The following 19 crystals that contain zirconium were calculated with MACE-MPA-0 in MACE 0.3.16. The table gives their density, volume per atom and formation energy. Unlike the other columns, the mean atomic mass follows from the formula alone.

```
crystal,structure,density (g/cm³),volume per atom (Å³),mean atomic mass (u),formation energy (eV/atom)
Ca2ZrHfO6,Fm-3m,5.248,14.107,44.59,-3.32
ZrAl2O5,Cmcm,4.045,11.556,28.15,-3.24
ZrHfTiN3,C2/m,8.848,11.248,59.93,-1.75
Zr3Ti4NbSi8,Pmm2,5.041,16.114,48.92,-0.52
Zr2Hf2TiO10,R-3m,7.656,10.806,49.82,-3.42
ZrHfNi6,P-6m2,9.863,13.088,77.73,-0.48
Sr3ZrHf2O9,P4/mmm,6.577,14.393,57.00,-3.46
Zr2TiNbO8,C222,4.530,13.783,37.60,-3.18
Zr2TaC3,P-3m1,8.903,12.417,66.57,-0.84
ZrTiS4,P-4m2,3.850,19.218,44.56,-1.12
Zr2Rh,I4/mcm,7.837,20.153,95.12,-0.58
ZrSiO4,P2_12_12,4.946,10.258,30.55,-2.95
ZrHfTi2S8,Pm,4.463,19.285,51.83,-1.31
Zr3HfO8,Amm2,6.889,11.653,48.35,-3.54
Zr2TiVN4,P4mm,6.384,10.967,42.16,-1.52
ZrHfTi4N6,Pm,7.209,10.465,45.44,-1.74
Zr3HfSe8,R-3m,6.791,22.088,90.33,-1.10
Zr3TiN4,I4/mmm,6.707,11.685,47.20,-1.70
Ba2ZrNbO6,Fm-3m,6.198,14.863,55.48,-3.13
```

At 9.863 g/cm³, the density of ZrHfNi6 is the highest in the set. The density of ZrTiS4, 3.850 g/cm³, is the lowest. Crystals with a higher density tend to have a higher mean atomic mass as well, though not without exception.

Zr2TiVN4 is an exception to this: its density is higher than that of ZrHfTi2S8 (6.384 g/cm³ against 4.463 g/cm³), yet its mean atomic mass is lower (42.16 u against 51.83 u). With a volume per atom of 19.285 Å³, the atoms of ZrHfTi2S8 occupy more space than those of Zr2TiVN4, which need 10.967 Å³. This outweighs their larger mass and makes ZrHfTi2S8 the less dense crystal. A close match in density (6.791 g/cm³ for Zr3HfSe8, 6.707 g/cm³ for Zr3TiN4) does not carry over to mean atomic mass, which is 90.33 u for Zr3HfSe8 and 47.20 u for Zr3TiN4.